# Mean nearest-neighbour distance, band gap and surface energy across a set of films that contain cadmium

In GPAW 26.7.0, with LDA, the mean nearest-neighbour distance, band gap and surface energy were calculated for 9 films that contain cadmium, and the table reports the results.

```
crystal          crystal structure   film  mean nearest-neighbour distance (Å)  band gap (eV)  surface energy (J/m²)
CdF2(110)                 fluorite  9.4 Å                                 2.25           2.85                    0.8
ZnCd2SeS2(010)                  Cm  8.0 Å                                 2.34           1.66                    0.5
Zn2CdSe3(11-20)               P3m1  4.0 Å                                 2.37           2.12                    0.4
CdHgTeS(11-20)                P3m1  8.7 Å                                 2.53           1.06                    0.2
Cd2TeSe(11-20)                P3m1  4.4 Å                                 2.57           2.13                    0.3
CdS(001)                 rock salt  8.1 Å                                 2.62           0.00                    0.5
CdSe(110)                rock salt  8.0 Å                                 2.63           0.00                    0.6
Cd3Te2Se(11-20)               P3m1  8.9 Å                                 2.64           1.29                    0.3
LiCd(110)                    Fd-3m  9.2 Å                                 2.72           0.00                    0.9
```

Consider CdSe(110) and Cd3Te2Se(11-20): the mean nearest-neighbour distances are nearly equal, 2.63 Å and 2.64 Å, but the band gaps are 0.00 eV and 1.29 eV. Taken over the whole table, a smaller band gap is mostly found together with a larger mean nearest-neighbour distance. With a mean nearest-neighbour distance of 2.57 Å, Cd2TeSe(11-20) exceeds ZnCd2SeS2(010) (2.34 Å) in this respect, yet the band gap of Cd2TeSe(11-20), 2.13 eV, is larger than that of ZnCd2SeS2(010), 1.66 eV.